# Computed effective electron mass and band gap of crystals that contain lead

For 8 crystals that contain lead, the effective electron mass and band gap given here were obtained from calculations with LAK, performed in VASP 6.6.1. The calculations rest on crystal structures obtained beforehand by relaxation with PBEsol. The mean atomic mass given in the table is not a result of the calculations. It follows directly from the chemical formula.

| crystal | structure | electron mass (mₑ) | band gap (eV) | mean atomic mass (u) |
|---|---|---|---|---|
| SnPb4TeSe4 | R3m | 0.2 | 0.7 | 139 |
| CaPb3Se2S2 | P4/mmm | 0.2 | 0.8 | 110 |
| HfPbO3 | cubic perovskite | 0.3 | 3.1 | 87 |
| NbPb2BiO6 | Pmm2 | 0.6 | 1.8 | 81 |
| ScPb2BiO6 | P4/mmm | 0.3 | 0.6 | 76 |
| BaZr2PbO6 | Pmm2 | 0.7 | 4.1 | 62 |
| WGePbO6 | P2 | 1.2 | 3.8 | 62 |
| Sr2TiPbO6 | I4/m | 0.4 | 2.3 | 53 |

A larger band gap is, for the most part, accompanied by a larger effective electron mass. CaPb3Se2S2 and ScPb2BiO6 do not follow the tendency. The band gap is 0.8 eV for CaPb3Se2S2 and 0.6 eV for ScPb2BiO6, so larger for CaPb3Se2S2, while the effective electron mass of CaPb3Se2S2 (0.2 mₑ) is smaller than that of ScPb2BiO6 (0.3 mₑ). A further exception is found for HfPbO3 and NbPb2BiO6: HfPbO3 has the larger band gap of the two (3.1 eV against 1.8 eV), yet its effective electron mass of 0.3 mₑ is smaller than that of NbPb2BiO6 (0.6 mₑ). The values of the band gap span the interval between 0.6 eV, found for ScPb2BiO6, and 4.1 eV, found for BaZr2PbO6.